Results for crystals that contain oxygen: calculated minimum direct gap and density

Listed below are the minimum direct gap and density of 11 crystals that contain oxygen, as obtained from calculations at the MS2 level with VASP 6.6.1. The mean atomic mass given in the table is not a calculated quantity. It follows directly from the chemical formula.

```
crystal,mean atomic mass (u),minimum direct gap (eV),density (g/cm³)
Li2TaVO6 (P4/m),34.2,1.31,5.46
BaTiO3 (Amm2),46.6,2.27,6.04
SnPbO3 (P4mm),74.8,2.76,9.12
CaTiO3 (Amm2),27.2,2.88,3.90
SnPbO3 (cubic perovskite),74.8,3.07,9.27
LaYMgO4 (I4mm),45.2,3.08,5.92
Mg5CdO6 (C2/m),27.5,3.20,4.59
HfSnO4 (I4_1/a),60.2,3.50,8.97
Ta2ZnO6 (C2/m),58.1,4.16,7.89
ZrHfO4 (P-4m2),55.6,4.69,8.34
Mg2TiO4 (spinel),22.9,4.78,3.62
```

- Of all entries, SnPbO3 (cubic perovskite) has the highest density and Mg2TiO4 the lowest density, at 9.27 g/cm³ and 3.62 g/cm³ respectively.
- The data suggest a general tendency: where the mean atomic mass is higher, the density is usually higher too.
- An exception is Ta2ZnO6. Its mean atomic mass (58.1 u) is higher than that of ZrHfO4 (55.6 u), yet its density, 7.89 g/cm³, is lower than the 8.34 g/cm³ of ZrHfO4.
- Since the volume per atom of Ta2ZnO6, 12.2 Å³, exceeds that of ZrHfO4, 11.1 Å³, the density of Ta2ZnO6 is lower despite its heavier atoms.